This table holds calculated effective electron mass and band gap for 7 crystals that contain gallium. The method was PBEsol, and the program was Quantum ESPRESSO. Structures come from an earlier relaxation with PBE.

| crystal | structure | electron mass (mₑ) | band gap (eV) |
|---|---|---|---|
| ScAl2GaN4 | Cm | 0.279 | 2.85 |
| Al3GaIn2N6 | P31m | 0.168 | 1.35 |
| GaInBN3 | P3m1 | 0.162 | 0.74 |
| GaN | wurtzite | 0.153 | 1.67 |
| Al6GaInB4As12 | P1 | 0.117 | 0.44 |
| GaInP2 | P-4m2 | 0.059 | 0.66 |
| Ga3As2P | P3m1 | 0.033 | 0.45 |

A larger band gap usually goes with a larger effective electron mass in this table. The trend fails for GaN against Al3GaIn2N6. Band gap: 1.67 eV and 1.35 eV. Effective electron mass: 0.153 mₑ and 0.168 mₑ. The effective electron mass of GaN is smaller despite the larger band gap. Among the 4 crystals that contain nitrogen, the mean band gap is 1.65 eV. Among the others it is 0.52 eV.